Calculated density of states near the Fermi level and Fermi velocity for crystals that contain tungsten

Listed below are 18 crystals that contain tungsten with their density of states near the Fermi level and Fermi velocity, as calculated with LDA in GPAW. The geometries used here came from an earlier relaxation with PBEsol. Unlike the other columns, the mean atomic mass was derived from the formula rather than calculated.

| crystal | mean atomic mass (u) | DOS within 0.2 eV of the Fermi level (states/eV per atom) | mean Fermi velocity (×10⁵ m/s) |
|---|---|---|---|
| TiCuPtW (P4mm) | 122.58 | 1.091 | 2.014 |
| TiNiCuW (P4mm) | 88.49 | 0.746 | 2.605 |
| TiWC (R3m) | 81.24 | 0.697 | 2.693 |
| Ni2WSn (Heusler) | 104.98 | 1.122 | 2.716 |
| TiCuRuW (P4mm) | 99.08 | 0.727 | 3.227 |
| RuWC (R3m) | 98.97 | 0.616 | 3.375 |
| TiRh2W (P4/mmm) | 109.38 | 0.890 | 3.897 |
| ZrWN2 (P-3m1) | 75.77 | 0.285 | 3.964 |
| NbWC (R3m) | 96.25 | 0.597 | 5.038 |
| WMoN2 (Pmm2) | 76.95 | 0.516 | 5.372 |
| WMoC (R3m) | 97.27 | 0.495 | 5.785 |
| WMoN2 (Imm2) | 76.95 | 0.521 | 5.883 |
| WMo3 (P2/m) | 117.92 | 0.581 | 7.086 |
| WMo3 (Cmmm) | 117.92 | 0.613 | 7.171 |
| TaNbW2 (F-43m) | 160.38 | 0.667 | 7.207 |
| WMo (Cmme) | 139.90 | 0.565 | 7.332 |
| TaW2Mo (F-43m) | 161.15 | 0.428 | 7.656 |
| WMo (Cmmm) | 139.90 | 0.548 | 7.727 |

The table showed a tendency for crystals of higher density of states near the Fermi level to have a lower Fermi velocity. The tendency did not hold for TaNbW2 and ZrWN2. With a higher density of states near the Fermi level (0.667 states/eV per atom against 0.285 states/eV per atom), TaNbW2 nevertheless had the higher Fermi velocity of the two (7.207 ×10⁵ m/s against 3.964 ×10⁵ m/s). Divided into the 3 crystals that contain nitrogen and the remaining ones, the table gave mean values of density of states near the Fermi level of 0.441 states/eV per atom and 0.692 states/eV per atom.